**Table of ionisation energy, band gap and electron affinity for films with (010) faces that contain selenium**

For 18 films with (010) faces that contain selenium, the ionisation energy, band gap and electron affinity were calculated with HSE06@PBE using GPAW 26.7.0, and the results are collected in the table below. The crystal structures were relaxed beforehand with PBEsol.

```
crystal,crystal structure,film,ionisation energy (eV),band gap (eV),electron affinity (eV)
Ge3Sn3Te3SeS2(010),Cm,6.2 Å,4.71,0.87,3.844
Ge4SnTe3Se2(010),Cm,4.1 Å,4.77,1.03,3.737
Ge4Te2SeS(010),Cm,4.0 Å,4.81,1.10,3.711
NaLiY2Se4(010),C2/m,6.1 Å,4.96,2.30,2.668
NaLiAl2Se4(010),C222_1,9.6 Å,5.02,2.00,3.024
BiSbTe2Se(010),Cm,4.2 Å,5.19,1.79,3.399
Ga4TeSe5(010),–,"12 Å, Te at the surface",5.64,1.91,3.735
MgZn2Te2Se(010),Imm2,6.4 Å,5.68,2.25,3.434
BaSeS(010),Cc,4.8 Å,5.91,2.77,3.134
AlGaSe3(010),Cm,7.6 Å,5.91,1.84,4.070
Ga4Se5S(010),–,"12 Å, S at the surface",5.99,2.18,3.816
Cd2SeS(010),Pmc2_1,21.9 Å,6.25,1.79,4.461
GaAgTeSe(010),Cc,4.3 Å,6.31,2.86,3.446
MgCd2HgSe4(010),Cm,8.6 Å,6.33,2.20,4.131
ZnCd2SeS2(010),Imm2,12.2 Å,6.38,2.39,3.997
ZnCd3Se4(010),Cm,6.3 Å,6.42,2.69,3.731
Mg3Se2S(010),Cmc2_1,7.2 Å,6.98,3.84,3.135
BaSeO3(010),P2_1/m,8.5 Å,6.99,5.05,1.936
```

Sorting the table by band gap shows the ionisation energy generally increasing as well, with some exceptions. NaLiY2Se4(010) and Cd2SeS(010) go against this tendency. NaLiY2Se4(010) has the larger band gap (2.30 eV against 1.79 eV), yet its ionisation energy is lower (4.96 eV against 6.25 eV).